The following table holds band gap on the k-point mesh and formation energy of 9 crystals of space group C2/c, as computed with PBE+U in VASP 6.6.1. A gap below 0.1 eV counts as zero.

```
crystal      gap on the k-point mesh (eV)  formation energy (eV/atom)
Eu2TaAg3N4                            0.5                      -0.511
Gd2AlGe2                              0.0                      -0.711
Na4Tl2Fe3O6                           1.4                      -1.261
FeCu2AgF7                             0.5                      -1.892
KNiSi2O6                              0.0                      -2.463
Sr3MnRhO6                             0.4                      -2.503
MgVCrO4                               1.9                      -2.678
SrPr2Mn3O9                            0.0                      -2.813
KMnFeF6                               2.0                      -2.877
```

Among these crystals, Eu2TaAg3N4 shows the highest formation energy (-0.511 eV/atom), while KMnFeF6 shows the lowest (-2.877 eV/atom). The formation energy and the band gap on the k-point mesh vary here without any clear connection.